Here are 12 crystals that contain indium with their volume per atom and density of states near the Fermi level. The values come from PBE calculations run in VASP 6.6.1.

\begin{tabular}{lrr}
\hline
crystal & volume per atom (Å³) & DOS within 0.2 eV of the Fermi level (states/eV per atom) \\
\hline
GaInBiP (Pmm2) & 29.64 & 0.15 \\
GaIn2AuSb4 (R3m) & 33.14 & 0.47 \\
InCuSnBi (P3m1) & 26.15 & 0.51 \\
InCuAu (Imma) & 18.13 & 0.35 \\
In2Ag3Au3Sn (P3m1) & 23.32 & 0.37 \\
Sc6In2CN (Fm-3m) & 18.40 & 0.36 \\
InPb (R-3m) & 29.99 & 0.47 \\
CaIn2BiP (P6\_3mc) & 30.34 & 0.11 \\
NaIn (CsCl type) & 27.31 & 0.52 \\
InAg2Au (Heusler) & 19.03 & 0.28 \\
InCu6Sn (Pmm2) & 15.63 & 0.36 \\
AlIn3As2N2 (R3m) & 20.89 & 0.09 \\
\hline
\end{tabular}

GaIn2AuSb4 has the largest volume per atom in the table at 33.14 Å³, and InCu6Sn the smallest at 15.63 Å³. Volume per atom and density of states near the Fermi level show no clear connection in this set of crystals. The 3 crystals that contain bismuth have a mean volume per atom of 28.71 Å³, the others one of 22.87 Å³.